Calculated values of the density of states near the Fermi level and work function are reported here for 17 films that contain silicon. All calculations were carried out in Quantum ESPRESSO 7.5 at the LDA level. All calculations were performed on structures previously relaxed with PBE.

| crystal | crystal structure | film | DOS within 0.2 eV of the Fermi level (states/eV per atom) | work function (eV) |
|---|---|---|---|---|
| ZrSi(001) | Cmcm | 17.0 Å | 0.380 | 3.822 |
| HfNb2Si6(0001) | – | 13 Å, Hf at the surface | 0.576 | 3.827 |
| Li3Si2B3C13(010) | – | 12 Å, Si at the surface | 0.047 | 4.048 |
| NbSi2(0001) | – | 13 Å, Nb at the surface | 0.694 | 4.306 |
| TaNb2Si6(0001) | – | 13 Å, Ta at the surface | 0.681 | 4.481 |
| ZrTiSi4(010) | Amm2 | 5.4 Å | 0.830 | 4.614 |
| WSi2(001) | I4/mmm | 11.8 Å | 0.533 | 4.671 |
| Nb2MoSi6(0001) | – | 13 Å, Mo at the surface | 0.537 | 4.685 |
| HfCoNiSi2(100) | I-4m2 | 7.5 Å | 0.783 | 4.703 |
| Ni4Si3Ge(001) | – | 11 Å, Ge at the surface | 0.397 | 4.728 |
| TiPdSi2(100) | Pmn2_1 | 7.8 Å | 0.577 | 4.781 |
| NiPdSi2(100) | Pmn2_1 | 11.9 Å | 0.392 | 4.919 |
| NbWMoSi6(001) | – | 10 Å, Nb at the surface | 0.488 | 4.941 |
| NiSi(001) | P2_13 | 9.0 Å | 0.340 | 4.968 |
| NiIrSi2(100) | Pmn2_1 | 5.2 Å | 0.452 | 5.069 |
| CoNi3Si4(100) | – | 8 Å, Si at the surface | 0.475 | 5.214 |
| CoSi2(111) | fluorite | 15.5 Å | 0.483 | 5.275 |

Of all entries, CoSi2(111) has the largest work function, at 5.275 eV, while ZrSi(001) has the smallest, at 3.822 eV. No consistent trend of the density of states near the Fermi level with the work function could be identified in the table. The mean work function is 5.064 eV for the 3 crystals that contain cobalt and 4.561 eV for all others. The work function of HfCoNiSi2(100), 4.703 eV, is close to that of Ni4Si3Ge(001), 4.728 eV. The density of states near the Fermi level, however, is 0.783 states/eV per atom for HfCoNiSi2(100) and 0.397 states/eV per atom for Ni4Si3Ge(001).